The gap between filled and empty levels and maximum atomic spin moment of 10 point defects in crystals that contain lanthanum were determined by r2SCAN calculations in VASP and are presented below.

```
crystal    crystal structure                                     defect  gap between filled and empty levels (eV)  max. spin moment of an atom (μB)
LiLa2FeO6                R-3        Fe-on-La antisite, cell of 40 atoms                                     1.163                              4.08
La2MgMnO6                R-3                 Ca-doped, cell of 40 atoms                                     2.641                              2.79
LaScSi2O7                 C2               Si vacancy, cell of 32 atoms                                     1.150                              0.87
La3NbO7                 Cmcm               Nb vacancy, cell of 43 atoms                                     0.000                              0.72
LaYH6O6                  P-6  H vacancy (site 2 of 2), cell of 27 atoms                                     1.105                              0.70
LaYO3                   P3m1                Y vacancy, cell of 29 atoms                                     0.528                              0.59
NaLaZr2O6               Imm2               La vacancy, cell of 39 atoms                                     0.000                              0.26
LaAlO3                  R-3c                 Hg-doped, cell of 70 atoms                                     0.000                              0.23
LaNbO4                  C2/c                 Sr-doped, cell of 24 atoms                                     0.000                              0.08
La3SO3                   R-3                 As-doped, cell of 28 atoms                                     0.033                              0.03
```

Although the Fe-on-La antisite in LiLa2FeO6 and the Si vacancy in LaScSi2O7 have nearly the same gap between filled and empty levels (1.163 eV and 1.150 eV), their maximum atomic spin moment differs clearly, at 4.08 μB and 0.87 μB. A larger gap between filled and empty levels is, for the most part, accompanied by a larger maximum atomic spin moment. A counterexample is given by As-doped La3SO3 and the Nb vacancy in La3NbO7. With a gap between filled and empty levels of 0.033 eV, As-doped La3SO3 exceeds the Nb vacancy in La3NbO7 (0.000 eV) in this respect, but its maximum atomic spin moment, 0.03 μB, is smaller than the 0.72 μB found for the Nb vacancy in La3NbO7.